Oxygen interstitials: defect formation energy and maximum shift of a host atom

Listed are 13 oxygen interstitials with their defect formation energy and maximum shift of a host atom, as calculated with MACE-MPA-0 in MACE.

| crystal | crystal structure | defect | defect formation energy (eV) | max. shift of a host atom (Å) |
|---|---|---|---|---|
| TiSi3O8 | C2/m | O interstitial, cell of 37 atoms | 3.5 | 0.95 |
| SiO2 | rutile | O interstitial, cell of 25 atoms | 5.4 | 0.61 |
| TiPtSn | half-Heusler | O interstitial, cell of 25 atoms | -1.2 | 0.23 |
| Si11Ge | Pmm2 | O interstitial, cell of 25 atoms | -2.6 | 0.45 |
| Al4CuIr | I422 | O interstitial, cell of 25 atoms | -4.3 | 0.18 |
| Li16Nb2N8O | R-3 | O interstitial, cell of 28 atoms | -0.4 | 0.54 |
| Si2GeO6 | C2 | O interstitial, cell of 37 atoms | 1.9 | 0.81 |
| ScAlN2 | R-3m | O interstitial, cell of 29 atoms | 1.4 | 0.50 |
| ScNbC2 | R-3m | O interstitial, cell of 29 atoms | -0.6 | 0.31 |
| Zr3Hf2NbN6 | P2/m | O interstitial, cell of 25 atoms | -0.3 | 0.35 |
| Nb2CO | P-6m2 | O interstitial, cell of 37 atoms | -1.5 | 0.34 |
| Si | I4_1/amd | O interstitial, cell of 33 atoms | -1.6 | 0.45 |
| Sc3AlN4 | Pm-3m | O interstitial, cell of 33 atoms | 0.2 | 0.56 |

Of the crystals listed, the O interstitial in SiO2 has the highest defect formation energy (5.4 eV) and the O interstitial in Al4CuIr the lowest defect formation energy (-4.3 eV). A larger maximum shift of a host atom generally goes with a higher defect formation energy in this set. Against this tendency, the O interstitial in Si11Ge has a larger maximum shift of a host atom than the O interstitial in ScNbC2 (0.45 Å against 0.31 Å) and still a lower defect formation energy (-2.6 eV against -0.6 eV). Averaged over the 5 crystals that contain oxygen, the defect formation energy is 1.8 eV. For the rest it is -1.1 eV.

Energies are given for neutral defects, referenced to the pure elements as the source and sink of atoms.